For 11 crystals that contain silver I computed the volume per atom and minimum direct gap with SCAN in VASP 6.6.1, and the results are collected in the table below. The mean atomic mass in the table is not a calculated result but follows directly from the formula.

```
crystal,structure,volume per atom (Å³),mean atomic mass (u),minimum direct gap (eV)
Cs2AgBiBr6,Fm-3m,36.0,106.21,2.513
Rb2AgBiCl6,Fm-3m,30.6,70.05,3.006
Ag2PtI3Br,Amm2,30.5,124.49,0.796
AgCl,wurtzite,26.4,71.66,1.512
AgBr,CsCl type,22.4,93.89,2.068
InAgS2,R-3m,19.8,71.70,0.376
Ag2O,Pn-3m,17.7,77.25,0.243
AgNbO3,P4mm,12.8,49.75,1.952
RhAgO2,R-3m,11.8,60.69,0.473
VAgO3,R-3,11.8,41.36,1.626
LiTaNbAgO6,R3,11.6,48.47,2.516
```

In this table the minimum direct gap and the mean atomic mass show no clear relation to each other. Cs2AgBiBr6 and LiTaNbAgO6 have nearly the same minimum direct gap (2.513 eV and 2.516 eV), yet their mean atomic mass differs clearly, at 106.21 u and 48.47 u. Calculations like these do not tell us whether all of these crystals can actually be made, and some of them exist only on paper.